## Calculated elastic constant C12 and maximum zone-centre phonon frequency without LO shift of crystals that contain nitrogen

The table lists the elastic constant C12 and maximum zone-centre phonon frequency without LO shift of 20 crystals that contain nitrogen. All values were calculated with PBEsol in the unnamed code.

```
crystal	structure	C12 (GPa)	max. phonon at Γ, no LO shift (cm⁻¹)
CaPdBN	P4/nmm	93	1347
Zr3Si3N8	P-6	121	950
Ge2SnN4	R3m	125	841
ZrHf2N4	R3m	164	795
AlRuN2	P-4m2	120	753
AlIn4N5	R3m	102	736
Ga3AlN4	R-3m	127	709
TaMo2CN2	P-6m2	196	683
Nb2VCN2	I4mm	274	649
Ga6AsN5	P31m	103	641
ScGaN2	R-3m	129	639
InAlN2	P4/mmm	65	627
TiMo3N4	P-3m1	212	620
Ti2NbN3	I4/mmm	284	614
VWN	P4/nmm	290	570
TiTaN2	P-3m1	143	551
HfNbN	P4/nmm	167	549
MgSc2N	P6_3/mmc	65	483
Ca6AuSiN2	Fm-3m	33	412
YSc3N	Pm-3m	75	300
```

Between the maximum zone-centre phonon frequency without LO shift and the elastic constant C12, this table shows no clear connection.